**Crystals of space group P4mm and their lattice parameter a and density of states near the Fermi level**

For 9 crystals of space group P4mm, we calculated the lattice parameter a and density of states near the Fermi level with rVV10, running VASP 6.6.1. Here is what came out.

```
crystal	a (Å)	DOS within 0.2 eV of the Fermi level (states/eV per atom)
CdAg2SnO4	4.275	0.3
CdCu2SnO4	3.887	0.3
HfCdCu2O4	3.977	0.2
ZrNbPb2O6	5.913	0.5
CdAu2SnO4	4.315	0.3
CdSnTe2	5.713	0.4
Ca2Hg2SbAs	5.690	0.1
ZnCuO2	3.908	0.2
ZnFeO2	3.862	0.6
```

We see no clear relation between the density of states near the Fermi level and the lattice parameter a in this table. The mean density of states near the Fermi level is 0.2 states/eV per atom among the 3 crystals that contain copper and 0.4 states/eV per atom among those that don't. Of the crystals in the table, ZnFeO2 has the highest density of states near the Fermi level, at 0.6 states/eV per atom, and Ca2Hg2SbAs the lowest, at 0.1 states/eV per atom.